### Mean nearest-neighbour distance and Fermi velocity of crystals that contain silicon

The table below collects the mean nearest-neighbour distance and Fermi velocity for 8 crystals that contain silicon, computed with r2SCAN in VASP. As for the mean atomic mass, that's read straight off the formula rather than computed.

```json
[
  {"crystal": "W2SiC", "structure": "R-3m", "mean nearest-neighbour distance (Å)": 2.28, "mean Fermi velocity (×10⁵ m/s)": 5.26, "mean atomic mass (u)": 101.9},
  {"crystal": "GaSi", "structure": "wurtzite", "mean nearest-neighbour distance (Å)": 2.37, "mean Fermi velocity (×10⁵ m/s)": 9.06, "mean atomic mass (u)": 48.9},
  {"crystal": "PtSi2", "structure": "fluorite", "mean nearest-neighbour distance (Å)": 2.50, "mean Fermi velocity (×10⁵ m/s)": 7.13, "mean atomic mass (u)": 83.8},
  {"crystal": "PtMoSi", "structure": "half-Heusler", "mean nearest-neighbour distance (Å)": 2.55, "mean Fermi velocity (×10⁵ m/s)": 2.47, "mean atomic mass (u)": 106.4},
  {"crystal": "TiSi2", "structure": "I4/mmm", "mean nearest-neighbour distance (Å)": 2.61, "mean Fermi velocity (×10⁵ m/s)": 4.94, "mean atomic mass (u)": 34.7},
  {"crystal": "Zr2SiGe", "structure": "C2/m", "mean nearest-neighbour distance (Å)": 2.72, "mean Fermi velocity (×10⁵ m/s)": 4.12, "mean atomic mass (u)": 70.8},
  {"crystal": "BaSi2", "structure": "P6/mmm", "mean nearest-neighbour distance (Å)": 2.75, "mean Fermi velocity (×10⁵ m/s)": 5.87, "mean atomic mass (u)": 64.5},
  {"crystal": "SiPb3", "structure": "R3m", "mean nearest-neighbour distance (Å)": 2.78, "mean Fermi velocity (×10⁵ m/s)": 6.71, "mean atomic mass (u)": 162.4}
]
```

There is no obvious connection in this table between the mean nearest-neighbour distance of a crystal and its Fermi velocity. Of all the crystals here, SiPb3 gives the largest mean nearest-neighbour distance, 2.78 Å, and W2SiC the smallest mean nearest-neighbour distance, 2.28 Å.